We list 14 crystals that contain hafnium in the table below. Each row shows the volume per atom, elastic constant C33, Poisson's ratio and shear modulus of one crystal. These values were computed with r2SCAN+rVV10 in VASP.

```json
[
  {"crystal": "HfB2 (P6/mmm)", "volume per atom (Å³)": 9.829, "C33 (GPa)": 473.10, "Poisson's ratio": 0.1309, "shear modulus (GPa)": 259},
  {"crystal": "HfTiS4 (P-3m1)", "volume per atom (Å³)": 20.808, "C33 (GPa)": 38.06, "Poisson's ratio": 0.2120, "shear modulus (GPa)": 29},
  {"crystal": "Hf3Se5S (P3m1)", "volume per atom (Å³)": 24.696, "C33 (GPa)": 36.75, "Poisson's ratio": 0.2161, "shear modulus (GPa)": 25},
  {"crystal": "Hf2Se3S (P3m1)", "volume per atom (Å³)": 24.448, "C33 (GPa)": 36.56, "Poisson's ratio": 0.2166, "shear modulus (GPa)": 25},
  {"crystal": "Hf2Se3S (P-3m1)", "volume per atom (Å³)": 24.527, "C33 (GPa)": 36.22, "Poisson's ratio": 0.2169, "shear modulus (GPa)": 25},
  {"crystal": "HfSeS (P3m1)", "volume per atom (Å³)": 23.730, "C33 (GPa)": 36.60, "Poisson's ratio": 0.2171, "shear modulus (GPa)": 26},
  {"crystal": "ZrHfSeS3 (P3m1)", "volume per atom (Å³)": 23.232, "C33 (GPa)": 37.45, "Poisson's ratio": 0.2207, "shear modulus (GPa)": 26},
  {"crystal": "HfSnS4 (P-3m1)", "volume per atom (Å³)": 22.642, "C33 (GPa)": 33.34, "Poisson's ratio": 0.2284, "shear modulus (GPa)": 25},
  {"crystal": "HfSnSe4 (P-3m1)", "volume per atom (Å³)": 25.858, "C33 (GPa)": 30.22, "Poisson's ratio": 0.2401, "shear modulus (GPa)": 21},
  {"crystal": "HfGeN2 (R-3m)", "volume per atom (Å³)": 12.609, "C33 (GPa)": 365.65, "Poisson's ratio": 0.2487, "shear modulus (GPa)": 107},
  {"crystal": "HfSeS (R3m)", "volume per atom (Å³)": 23.627, "C33 (GPa)": 35.70, "Poisson's ratio": 0.2720, "shear modulus (GPa)": 22},
  {"crystal": "Hf2Pd (I4/mmm)", "volume per atom (Å³)": 19.008, "C33 (GPa)": 169.71, "Poisson's ratio": 0.3216, "shear modulus (GPa)": 61},
  {"crystal": "HfSiC2 (P-4m2)", "volume per atom (Å³)": 12.986, "C33 (GPa)": 301.75, "Poisson's ratio": 0.3795, "shear modulus (GPa)": 47},
  {"crystal": "ZrHfO4 (I-4m2)", "volume per atom (Å³)": 14.027, "C33 (GPa)": 235.84, "Poisson's ratio": 0.3985, "shear modulus (GPa)": 43}
]
```

Crystals with a higher shear modulus mostly have a higher elastic constant C33 as well. HfSeS (P3m1) and Hf3Se5S form an exception. HfSeS (P3m1) has the higher shear modulus of the two, with 26 GPa against 25 GPa. Its elastic constant C33, however, is lower, with 36.60 GPa against 36.75 GPa. 8 crystals in the table contain sulfur. Their mean shear modulus is 25 GPa. The mean for the other crystals is 90 GPa.